## Shortest interatomic distance and band gap for a set of crystals of space group C2/m that contain oxygen

So far, 12 crystals of space group C2/m that contain oxygen have been calculated with PBEsol in the unnamed plane-wave code, and their shortest interatomic distance and band gap are listed in the table.

| crystal | shortest distance (Å) | band gap (eV) |
|---|---|---|
| BaBiO3 | 2.135 | 0.00 |
| NaAuO2 | 2.009 | 1.23 |
| Ba2LaNbO6 | 2.000 | 3.13 |
| Ba2TaBiO6 | 1.994 | 2.37 |
| TiO | 1.971 | 0.00 |
| LiMnO2 | 1.909 | 0.22 |
| Ga2O3 | 1.839 | 2.22 |
| TaAlO4 | 1.809 | 4.13 |
| MnCuO2 | 1.807 | 0.00 |
| In2Ge2O7 | 1.735 | 1.99 |
| Sc2Si2O7 | 1.619 | 4.43 |
| AgRhS2O8 | 1.451 | 1.13 |

Across these crystals, band gap does not follow shortest interatomic distance in any obvious way. With almost equal shortest interatomic distances, 2.009 Å for NaAuO2 and 2.000 Å for Ba2LaNbO6, the two still differ in band gap: 1.23 eV against 3.13 eV. Calculations of this kind do not show whether all of these crystals can be made, and some exist only on paper.